The table lists the maximum atomic spin moment and gap between filled and empty levels of 9 point defects in crystals that contain nitrogen. All values were calculated with r2SCAN+rVV10 in the unnamed plane-wave code.

```
crystal     crystal structure                                                                defect  max. spin moment of an atom (μB)  gap between filled and empty levels (eV)
PdN2O6                 P2_1/c                                            Si-doped, cell of 36 atoms                             0.462                                     0.580
InAlN2                   P3m1  Cd-doped, +1.5% biaxial strain in the (0001) plane, cell of 36 atoms                             0.159                                     0.000
HgCN2                  P2_1/c                                            Au-doped, cell of 32 atoms                             0.167                                     0.000
GaN               zinc blende                                                               3.7% Cr                             2.420                                     0.000
YGa2N3                   P3m1                                            Zn-doped, cell of 24 atoms                             0.194                                     0.000
B6PN5                    P31m                                      N interstitial, cell of 37 atoms                             0.255                                     0.538
ScAl3Ga2N6                 Cm                             N vacancy (site 2 of 6), cell of 35 atoms                             0.067                                     0.000
BN                   P6_3/mmc                                            Fe-doped, cell of 48 atoms                             3.521                                     1.589
Si3N4                  P6_3/m                                            Au-doped, cell of 42 atoms                             0.242                                     0.431
```

A larger gap between filled and empty levels usually goes with a larger maximum atomic spin moment in this table. The trend fails for Au-doped Si3N4 against GaN with 3.7% Cr. Gap between filled and empty levels: 0.431 eV and 0.000 eV. Maximum atomic spin moment: 0.242 μB and 2.420 μB. The maximum atomic spin moment of Au-doped Si3N4 is smaller despite the larger gap between filled and empty levels. The maximum atomic spin moment is largest for Fe-doped BN and smallest for the N vacancy in ScAl3Ga2N6. The two values are 3.521 μB and 0.067 μB.